**Crystals with the half-Heusler structure: Young's modulus, minimum optical phonon frequency, lattice parameter a and elastic constant C44 from calculation**

We calculated the Young's modulus, minimum optical phonon frequency, lattice parameter a and elastic constant C44 of 9 crystals with the half-Heusler structure using PBEsol as implemented in VASP. The table below collects the values.

| crystal | Young's modulus (GPa) | min. optical phonon at Γ (cm⁻¹) | a (Å) | C44 (GPa) |
|---|---|---|---|---|
| NbRuAs | 192 | 202.5 | 5.90 | 82.7 |
| HfIrAs | 170 | 177.7 | 6.06 | 73.4 |
| NbRuSb | 189 | 189.0 | 6.12 | 70.3 |
| HfAlCu | 168 | 213.9 | 5.93 | 63.1 |
| NbRuBi | 143 | 163.0 | 6.23 | 46.2 |
| LuPtBi | 117 | 120.9 | 6.58 | 45.4 |
| NbPtSi | 90 | 215.3 | 5.94 | 39.8 |
| BaSrSn | 31 | 93.5 | 8.12 | 9.5 |
| BaSrGe | 30 | 95.8 | 7.76 | 8.1 |

At one end of the range was NbPtSi, with a minimum optical phonon frequency of 215.3 cm⁻¹. At the other was BaSrSn, with 93.5 cm⁻¹. The minimum optical phonon frequency and the lattice parameter a tended to move in opposite directions in this table. One exception was NbPtSi compared with NbRuAs. Its minimum optical phonon frequency was higher, at 215.3 cm⁻¹ versus 202.5 cm⁻¹, but its lattice parameter a, at 5.94 Å, was larger than the 5.90 Å of NbRuAs. Where only one element changed, moving down its group, the minimum optical phonon frequency went down steadily: NbRuAs 202.5 cm⁻¹, NbRuSb 189.0 cm⁻¹, NbRuBi 163.0 cm⁻¹. The 4 crystals that contain niobium had a mean minimum optical phonon frequency of 192.4 cm⁻¹, the rest one of 140.4 cm⁻¹.